Here you find 8 films that contain germanium with their work function and density of states near the Fermi level, each calculated with AM05 in SIESTA. A separate PBE relaxation fixed the crystal structures before this step.

```
crystal	crystal structure	film	work function (eV)	DOS within 0.2 eV of the Fermi level (states/eV per atom)
GePb(110)	zinc blende	18.2 Å	4.1	0.22
Ge2Sn(10-11)	P-3m1	10.5 Å, H-capped	4.0	0.04
HfTiSi2Ge2(110)	F222	4.4 Å	4.4	0.60
Y2AlGe2Sn(100)	C2/m	5.2 Å	2.7	0.37
NiSiGe(110)	half-Heusler	4.0 Å	4.4	0.43
Ni2SiGe(100)	Pmn2_1	5.1 Å	4.3	0.53
CoNiSiGe(010)	Pmn2_1	10.7 Å	4.5	0.79
NiPdSiGe(100)	Pmn2_1	3.4 Å	4.6	0.49
```

NiPdSiGe(100) has the largest work function in the table, 4.6 eV, and Y2AlGe2Sn(100) has the smallest, 2.7 eV. In general, a larger work function goes with a higher density of states near the Fermi level in this table. Compare NiPdSiGe(100) and HfTiSi2Ge2(110): the work function is 4.6 eV for NiPdSiGe(100) and 4.4 eV for HfTiSi2Ge2(110), while the density of states near the Fermi level is 0.49 states/eV per atom and 0.60 states/eV per atom. So NiPdSiGe(100) has the larger work function but a lower density of states near the Fermi level. If you average the work function over the 5 crystals that contain silicon, you get 4.4 eV. For the remaining crystals you get 3.6 eV.